Below are calculated values of the band gap and ionisation energy for 16 films with (010) faces. The method is PBE, and the program is Quantum ESPRESSO 7.5. All structures had first been relaxed with PBEsol.

```
crystal       crystal structure                              film  band gap (eV)  ionisation energy (eV)
Y2Si2O7(010)             P2_1/c                            16.2 Å          4.320                   6.542
HfTiO4(010)              P2_1/m                             7.7 Å          3.909                   7.416
ZrO2(010)                  Pnma                             6.8 Å          3.538                   5.718
ZrHfO4(010)              P2_1/m                             5.4 Å          3.109                   5.782
Mg2SnO4(010)               Pbam                            14.7 Å          3.077                   6.705
LiC(010)                   Immm                            12.0 Å          2.711                   6.214
ZnGeN2(010)              Pna2_1                             9.6 Å          1.673                   5.974
Nb2O5(010)                 Pmmn                            12.9 Å          1.235                   5.752
Ta2O5(010)                 Cmmm                            19.5 Å          1.002                   5.579
GeSnO4(010)                Cmmm                             9.8 Å          0.973                   7.140
Cu2BrCl(010)             Pmc2_1                            19.9 Å          0.857                   4.988
Si3GeH(010)                   –  13 Å, H-capped, H at the surface          0.607                   4.451
AlIn2N3(010)               Imm2                            20.3 Å          0.575                   5.093
YSc2N3(010)                Immm                             4.6 Å          0.510                   3.052
RuP2(010)                  Pnnm                            11.7 Å          0.463                   5.415
RuAs2(010)                 Pnnm                            15.4 Å          0.181                   4.949
```

The ionisation energy of HfTiO4(010) is 7.416 eV, the highest in the table. The ionisation energy of YSc2N3(010) is 3.052 eV, the lowest. The table shows a link between the two properties. A larger band gap mostly comes with a higher ionisation energy. The tendency fails for ZrO2(010) and GeSnO4(010). Of the two, ZrO2(010) has the larger band gap, with 3.538 eV against 0.973 eV. But the ionisation energy of ZrO2(010) is lower: 5.718 eV against 7.140 eV. The 8 crystals that contain oxygen have a mean ionisation energy of 6.329 eV. For the others, the mean is 5.017 eV.